On the formation energy, mean nearest-neighbour distance and density of crystals of three elements

For 17 crystals of three elements, the formation energy, mean nearest-neighbour distance and density were computed with UPET 0.3.1 using PET-OMat-S. The values are collected in the table below. The mean atomic mass is not a calculated result. It follows directly from the chemical formula.

| crystal | formation energy (eV/atom) | mean nearest-neighbour distance (Å) | density (g/cm³) | mean atomic mass (u) |
|---|---|---|---|---|
| Al5B3N8 (Cm) | -1.1082 | 1.70 | 3.3 | 17.46 |
| Al2GaN3 (P6_3mc) | -1.1442 | 1.92 | 4.2 | 27.62 |
| K6SeS2 (I4/mmm) | -1.0796 | 3.26 | 1.9 | 41.96 |
| YGaN2 (Pmc2_1) | -0.9616 | 2.05 | 5.3 | 46.66 |
| Ti4Co3Ni (Im-3m) | -0.3739 | 2.58 | 6.7 | 53.37 |
| NiRuSi2 (P4mm) | -0.4776 | 2.36 | 7.2 | 53.98 |
| AlCu2Se2 (I4/mmm) | -0.0408 | 2.63 | 5.8 | 62.40 |
| Hf3VSi8 (C222) | -0.4367 | 2.58 | 7.3 | 67.59 |
| Mn3Ni8Pt (P4/mmm) | -0.1615 | 2.52 | 9.8 | 69.12 |
| AgSnN (P6_3mc) | 0.3976 | 2.37 | 7.9 | 80.20 |
| Nb5MnGe2 (P-4m2) | -0.2238 | 2.60 | 8.4 | 83.09 |
| Ga2SbAs (Pmc2_1) | -0.2145 | 2.55 | 5.2 | 84.03 |
| ZnNi2Pb (Heusler) | 0.1026 | 2.68 | 10.9 | 97.49 |
| PdRuMo2 (P4/mmm) | 0.2339 | 2.59 | 10.6 | 99.85 |
| LuNiSb (half-Heusler) | -0.8804 | 2.71 | 9.6 | 118.47 |
| Mn2PtIr (C2/m) | -0.2066 | 2.58 | 16.2 | 124.29 |
| MgAuBi (P4/nmm) | -0.1980 | 2.89 | 9.6 | 143.42 |

The table shows a general tendency for the formation energy to rise with the density, even if individual crystals depart from it. A comparison of LuNiSb with AlCu2Se2 runs the other way. With 9.6 g/cm³ against 5.8 g/cm³, the density of LuNiSb is higher, while its formation energy, -0.8804 eV/atom against -0.0408 eV/atom, is lower. At the upper end of the formation energy values stands AgSnN with 0.3976 eV/atom. The lower end is held by Al2GaN3, with -1.1442 eV/atom. The crystals YGaN2 and Ga2SbAs have nearly the same density (5.3 g/cm³ and 5.2 g/cm³), yet they differ clearly in formation energy, with -0.9616 eV/atom and -0.2145 eV/atom.